This table covers 11 crystals that contain fluorine. The band gap, maximum atomic spin moment and volume per atom shown for each were computed with RPBE, and the runs were done in SIESTA.

```
crystal	band gap (eV)	max. spin moment of an atom (μB)	volume per atom (Å³)
NiF2 (rutile)	0.78	1.732	12.2
CoF2 (rutile)	0.48	2.732	12.6
MgMnF4 (Cmmm)	2.87	4.670	12.9
VF2 (rutile)	0.85	2.772	13.4
KNiF3 (cubic perovskite)	1.52	1.600	14.1
RbNiF3 (cubic perovskite)	1.47	1.612	14.7
TlNiF3 (cubic perovskite)	1.30	1.621	14.8
ZrNiF6 (Fm-3m)	1.60	1.737	17.1
ZrCoF6 (Fm-3m)	0.00	2.715	17.4
ZrCrF6 (Fm-3m)	0.00	3.721	18.1
ZrMnF6 (Fm-3m)	3.09	4.675	18.5
```

The maximum atomic spin moment spans from 1.600 μB for KNiF3 to 4.675 μB for ZrMnF6. In this table there is no clear relation between the volume per atom and the maximum atomic spin moment. Taking only the 5 crystals that contain nickel, the mean maximum atomic spin moment is 1.660 μB. The remaining crystals average 3.547 μB.

With RPBE, calculated band gaps tend to come out smaller than measured values. RPBE tends to give slightly larger volumes than measurements do, and hence slightly lower densities.